Table of shear modulus, formation energy and transverse speed of sound for crystals that contain silicon

In the table, 8 crystals that contain silicon are given with their shear modulus, formation energy and transverse speed of sound, which were obtained from PBEsol calculations in Quantum ESPRESSO.

```
crystal,structure,shear modulus (GPa),formation energy (eV/atom),transverse speed of sound (km/s)
AlIn2Si3C3N3,P31m,113.2,-0.38,4.8
SiGe2SnO8,P2/m,128.6,-1.92,4.6
ScZrCo4Si4,Cmmm,109.0,-0.86,4.2
SrSi2,I4_1/amd,41.4,-0.43,3.4
SiSn,wurtzite,38.4,0.15,2.9
NiIrSi2,Pmc2_1,76.9,-0.66,2.8
CdSiAsP,I2_12_12_1,35.9,-0.14,2.8
PdSiGe,I-4m2,10.4,-0.02,1.2
```

When the crystals are compared by shear modulus, those with the higher values are mostly found to have a lower formation energy. This does not hold for every pair. AlIn2Si3C3N3 has a higher shear modulus than NiIrSi2 (113.2 GPa against 76.9 GPa), but a higher formation energy (−0.38 eV/atom against −0.66 eV/atom).